## Crystals of space group I4_1md: calculated Poisson's ratio, entropy at 298 K, Grüneisen parameter and maximum zone-centre phonon frequency without LO shift

Consider the 6 crystals of space group I4_1md in the table below, whose Poisson's ratio, entropy at 298 K, Grüneisen parameter and maximum zone-centre phonon frequency without LO shift have been obtained from PBEsol calculations run in VASP.

| crystal | Poisson's ratio | entropy at 298 K (J/(K·mol of atoms)) | Grüneisen parameter at 300 K | max. phonon at Γ, no LO shift (cm⁻¹) |
|---|---|---|---|---|
| WAs | 0.326 | 33 | 1.657 | 279.6 |
| TaAs | 0.285 | 30 | 1.513 | 256.4 |
| MoP | 0.284 | 22 | 1.513 | 438.3 |
| TaP | 0.268 | 24 | 1.412 | 410.0 |
| YAlGe | 0.253 | 32 | 1.693 | 403.2 |
| TaN | 0.202 | 17 | 1.579 | 599.4 |

If we order the crystals by maximum zone-centre phonon frequency without LO shift, the entropy at 298 K mostly decreases along the list, so a higher maximum zone-centre phonon frequency without LO shift tends to come with a lower entropy at 298 K. One exception is WAs compared with TaAs. Its maximum zone-centre phonon frequency without LO shift of 279.6 cm⁻¹ exceeds the 256.4 cm⁻¹ of TaAs, while its entropy at 298 K of 33 J/(K·mol of atoms) is higher than the 30 J/(K·mol of atoms) of TaAs. Consider TaN 17 J/(K·mol of atoms), TaP 24 J/(K·mol of atoms), TaAs 30 J/(K·mol of atoms). Here one element moves down its group while the rest stays the same, and the entropy at 298 K grows with every step. Averaging the entropy at 298 K over the 3 crystals that contain tantalum gives 24 J/(K·mol of atoms), compared with 29 J/(K·mol of atoms) for the rest.